For 10 yttrium-doped crystals that contain oxygen, we calculated the distance to the site's neighbours and substitution energy with PET-OMAD-S, using UPET. The results are collected in the table that follows.

| crystal | crystal structure | defect | mean distance to neighbours (Å) | substitution energy (eV) |
|---|---|---|---|---|
| HfSiO4 | Cmmm | Y-doped, cell of 24 atoms | 2.18 | 2.82 |
| ZrO2 | P4_2/nmc | Y-doped, cell of 24 atoms | 2.28 | 1.77 |
| SrNb3O6 | R3m | Y-doped, cell of 70 atoms | 2.61 | −0.38 |
| Mg3Zn5O8 | P3m1 | Y-doped, cell of 48 atoms | 2.15 | −0.76 |
| Mg2Zn5O7 | R3m | Y-doped, cell of 42 atoms | 2.13 | −0.77 |
| CaSc2O4 | Cmcm | Y-doped, cell of 42 atoms | 2.33 | −0.87 |
| Ba2CuHgO4 | P4/mmm | Y-doped, cell of 32 atoms | 2.44 | −1.82 |
| SrCu2O3 | Pmmn | Y-doped, cell of 48 atoms | 2.42 | −1.96 |
| SnO2 | P4_2/mnm | Y-doped, cell of 24 atoms | 2.20 | −2.81 |
| Ga2O3 | R-3c | Y-doped, cell of 40 atoms | 2.21 | −3.28 |

In this table, the distance to the site's neighbours and the substitution energy show no clear relation to each other.

All defects are treated as neutral, with energies given for atoms exchanged with the pure elements.